Minimum direct gap and ionisation energy of films with (11-20) faces

Here we list minimum direct gap and ionisation energy for 17 films with (11-20) faces. The calculations used HSE03 and were run in VASP 6.6.1. The structures used here come from an earlier relaxation with PBEsol.

| crystal | crystal structure | film | minimum direct gap (eV) | ionisation energy (eV) |
|---|---|---|---|---|
| Pb4SeS3(11-20) | R-3m | 10.5 Å | 0.335 | 4.541 |
| In3SbAs2(11-20) | P3m1 | 6.6 Å | 0.974 | 5.081 |
| Ag6TeO6(11-20) | R-3 | 5.1 Å | 0.981 | 5.376 |
| BeSiP2(11-20) | – | 11 Å, P at the surface | 1.379 | 5.583 |
| GaInSb2(11-20) | P3m1 | 8.9 Å | 1.607 | 5.022 |
| Cd2SnPb2S5(11-20) | R3m | 8.0 Å | 1.844 | 5.114 |
| ZnHgSe2(11-20) | P3m1 | 8.3 Å | 1.928 | 6.071 |
| AlIn2Sb2As(11-20) | P3m1 | 4.4 Å | 1.954 | 5.319 |
| In3SbAsP(11-20) | P3m1 | 4.4 Å | 2.120 | 5.359 |
| Sc2Al3B5N10(11-20) | – | 7 Å, Sc at the surface | 2.177 | 3.530 |
| CdHgSeS(11-20) | R3m | 4.2 Å | 2.211 | 6.020 |
| CdTe(11-20) | wurtzite | 9.2 Å | 2.297 | 5.782 |
| Zn2TeS(11-20) | P3m1 | 8.1 Å | 2.762 | 5.877 |
| Al4GaP5(11-20) | R3m | 3.9 Å | 2.832 | 6.316 |
| CdZnS2(11-20) | P3m1 | 5.9 Å | 3.191 | 6.628 |
| Y2ScAlO6(11-20) | P-6m2 | 7.0 Å | 4.337 | 5.946 |
| BN(11-20) | wurtzite | 5.1 Å | 5.099 | 7.305 |

The table shows a trend. Where the minimum direct gap is larger, the ionisation energy is mostly higher. Sc2Al3B5N10(11-20) is an exception. Its minimum direct gap is larger than that of Ag6TeO6(11-20) (2.177 eV against 0.981 eV). Yet its ionisation energy is lower: 3.530 eV against 5.376 eV. Compare Sc2Al3B5N10(11-20) (minimum direct gap 2.177 eV, ionisation energy 3.530 eV) with CdHgSeS(11-20) (minimum direct gap 2.211 eV, ionisation energy 6.020 eV). The minimum direct gap is close, the ionisation energy is clearly different. Among these crystals, the ionisation energy of BN(11-20) is highest, at 7.305 eV. The ionisation energy of Sc2Al3B5N10(11-20) is lowest, at 3.530 eV.